Maximum atomic spin moment, outward shift of the neighbours and density of states near the Fermi level for a set of boron vacancies

We report calculated maximum atomic spin moment, outward shift of the neighbours and density of states near the Fermi level for 9 boron vacancies. Calculations used PBEsol in the unnamed code.

```
crystal	crystal structure	defect	max. spin moment of an atom (μB)	mean outward shift of neighbours (Å)	DOS within 0.4 eV of the Fermi level (states/eV per atom)
FeNiB	Ima2	B vacancy, cell of 23 atoms	2.133	-0.01	0.83
FeCoB	Fmmm	B vacancy, cell of 35 atoms	1.911	-0.01	0.87
Fe2B	I4/mcm	B vacancy, cell of 23 atoms	1.817	-0.01	0.91
MnCoB2	I-4m2	B vacancy (site 2 of 2), cell of 31 atoms	1.590	-0.05	0.74
FeCoB2	Pmn2_1	B vacancy (site 1 of 2), cell of 31 atoms	1.536	-0.02	0.72
Co3NiB2	Cmmm	B vacancy, cell of 35 atoms	1.275	-0.01	1.01
Fe2MoB4	Immm	B vacancy (5-fold site), cell of 34 atoms	1.199	-0.05	0.57
FeNiB2	Amm2	B vacancy (site 1 of 2), cell of 23 atoms	0.715	-0.04	0.47
Co9Ge4B2	I-42m	B vacancy, cell of 29 atoms	0.550	-0.01	1.00
```

The highest density of states near the Fermi level is found for the B vacancy in Co3NiB2, the lowest density of states near the Fermi level for the B vacancy in FeNiB2. In most cases the outward shift of the neighbours is larger where the density of states near the Fermi level is higher. For the B vacancy in MnCoB2 and the B vacancy in FeNiB2 the trend does not hold: the B vacancy in MnCoB2 has the higher density of states near the Fermi level (0.74 states/eV per atom, 0.47 states/eV per atom for the B vacancy in FeNiB2), and its outward shift of the neighbours of -0.05 Å is smaller than the -0.04 Å of the B vacancy in FeNiB2.